Using rev-vdW-DF2 as implemented in VASP, we computed the density and mean nearest-neighbour distance of 13 crystals of two elements, and the table shows them side by side. One column stands apart: the mean atomic mass follows from the composition, not from the calculations.

\begin{tabular}{lrrrr}
\hline
crystal & structure & density (g/cm³) & mean atomic mass (u) & mean nearest-neighbour distance (Å) \\
\hline
WSe2 & Pa-3 & 9.5 & 113.9 & 2.5519 \\
HfTe2 & P6\_3/mmc & 7.9 & 144.6 & 2.9026 \\
LaIn & CsCl type & 7.0 & 126.9 & 3.4018 \\
PdBr2 & R-3m & 6.2 & 88.7 & 2.6463 \\
Ga2Se3 & P-3m1 & 5.6 & 75.3 & 2.5612 \\
HfCl3 & P-31m & 5.1 & 71.2 & 2.5093 \\
MoS2 & P2\_1/m & 4.9 & 53.4 & 2.4146 \\
In2S3 & R-3m & 4.8 & 65.2 & 2.5950 \\
ZrO2 & I4/m & 4.7 & 41.1 & 1.9990 \\
HfCl3 & P6\_3/mcm & 4.6 & 71.2 & 2.5180 \\
Te2C & Pa-3 & 4.3 & 89.1 & 1.9247 \\
VS2 & P6\_3/mmc & 3.7 & 38.4 & 2.3502 \\
LiF & I4/mmm & 2.1 & 13.0 & 1.9442 \\
\hline
\end{tabular}

Crystals with a larger mean nearest-neighbour distance tend to have a higher density as well. The rule does not hold for every pair. PdBr2 has a larger mean nearest-neighbour distance than WSe2 (2.6463 Å against 2.5519 Å), yet a lower density (6.2 g/cm³ against 9.5 g/cm³). A close match in mean nearest-neighbour distance does not guarantee one in density. WSe2 (2.5519 Å) and Ga2Se3 (2.5612 Å) show this, with densities of 9.5 g/cm³ and 5.6 g/cm³.